The table below lists the maximum shift of a host atom and outward shift of the neighbours of 12 point defects in crystals that contain aluminium, calculated at the SevenNet-l3i5 level with SevenNet.

```
crystal	crystal structure	defect	max. shift of a host atom (Å)	mean outward shift of neighbours (Å)
AlRu	CsCl type	Ru-on-Al antisite, cell of 32 atoms	0.02	0.02
Al2GaIn2Sb5	R3m	In-on-Al antisite (site 1 of 2), cell of 30 atoms	0.14	0.14
Al2Ga3InP6	Pm	In-on-Al antisite (site 1 of 2), cell of 24 atoms	0.16	0.15
ScAlO3	R32	Sc-on-Al antisite, cell of 40 atoms	0.16	0.12
Al6CoPt3	P3m1	Al vacancy (site 1 of 6), cell of 29 atoms	0.19	-0.04
Al3GaSb4	P-43m	Sb-on-Al antisite, cell of 32 atoms	0.20	0.20
Al2In2AsP3	R3m	In vacancy (next to 4 P), cell of 31 atoms	0.29	-0.26
AlGaIn2N4	I-4	N vacancy, cell of 31 atoms	0.30	-0.03
AlInAs2	Cm	In vacancy (site 2 of 3), cell of 23 atoms	0.39	-0.36
Al4C3	R-3m	C-on-Al antisite (4-fold site), −1.5% biaxial strain in the (0001) plane, cell of 28 atoms	0.53	-0.06
Al2GaInO6	Cm	O vacancy (next to 2 Ga and 1 In), cell of 29 atoms	0.55	-0.11
InAlSb2	R3m	Sb vacancy (next to 3 Al and 1 In), cell of 27 atoms	2.81	-0.63
```

The Sb vacancy in InAlSb2 shows the largest maximum shift of a host atom in the table, at 2.81 Å, whilst the Ru-on-Al antisite in AlRu shows the smallest, at 0.02 Å. The data suggest that the outward shift of the neighbours is generally smaller for crystals with a larger maximum shift of a host atom. The Sb-on-Al antisite in Al3GaSb4 and the Ru-on-Al antisite in AlRu are an exception: the maximum shift of a host atom of the Sb-on-Al antisite in Al3GaSb4 is larger (0.20 Å against 0.02 Å), but its outward shift of the neighbours of 0.20 Å is larger than that of the Ru-on-Al antisite in AlRu (0.02 Å). The comparison of the C-on-Al antisite in Al4C3 with the In vacancy in Al2In2AsP3 also runs counter to the pattern. The maximum shift of a host atom is larger for the C-on-Al antisite in Al4C3 (0.53 Å against 0.29 Å), whereas the outward shift of the neighbours of the C-on-Al antisite in Al4C3 is larger (-0.06 Å against -0.26 Å). For the 3 entries that contain antimony, the mean maximum shift of a host atom is 1.05 Å. The remaining entries have a mean of 0.29 Å.